**Computed net spin moment per atom and band gap on the k-point mesh for a set of crystals of three elements**

For 8 crystals of three elements, the table reports net spin moment per atom and band gap on the k-point mesh as obtained from calculations with PBE+U. These calculations were carried out in VASP. Gaps under 0.1 eV are given as zero.

```
crystal	structure	net moment per atom (μB)	gap on the k-point mesh (eV)
EuCdAu	Pnma	2.40	0.00
Gd2CoC4	Ibam	2.09	0.00
EuPd2C2	Fddd	1.41	0.00
GdRuC4	Pbam	1.18	0.00
KCo2O3	R-3m	0.33	0.24
CrTl2F5	Cmcm	0.00	3.20
V2Co4O9	P-3c1	0.00	1.14
CsNi2O3	C2/m	0.00	0.32
```

Crystals with a larger band gap on the k-point mesh tend to have a smaller net spin moment per atom. Crystals that contain carbon number 3 in this table. Their mean band gap on the k-point mesh is 0.00 eV, compared with 0.98 eV for the others.